I ran WC calculations in FLEUR for 6 crystals that contain manganese, and the table collects the resulting net spin moments per atom. All structures used here come from an earlier relaxation with PBEsol. Keep in mind that the average atomic mass is simply worked out from the formula and involves no calculation of the crystal.

```
crystal              mean atomic mass (u)  net moment per atom (μB)
MnBe12 (I4/mmm)                     12.54                      0.10
ZrMn6Al3As3 (P-6m2)                 55.89                      0.88
Mn3Co2IrGe6 (Cmmm)                  75.89                      0.43
Mn3ZnAl5Cu3 (P4mm)                  46.31                      0.53
MnFe2O4 (spinel)                    32.95                      1.00
Mn3Al5CdCu3 (P4mm)                  50.23                      0.55
```

I could not see any consistent connection between the mean atomic masses and the net spin moments per atom in this set.

It is worth remembering that a calculation of this type cannot say whether a crystal can be made. Some of the ones listed here exist only on paper.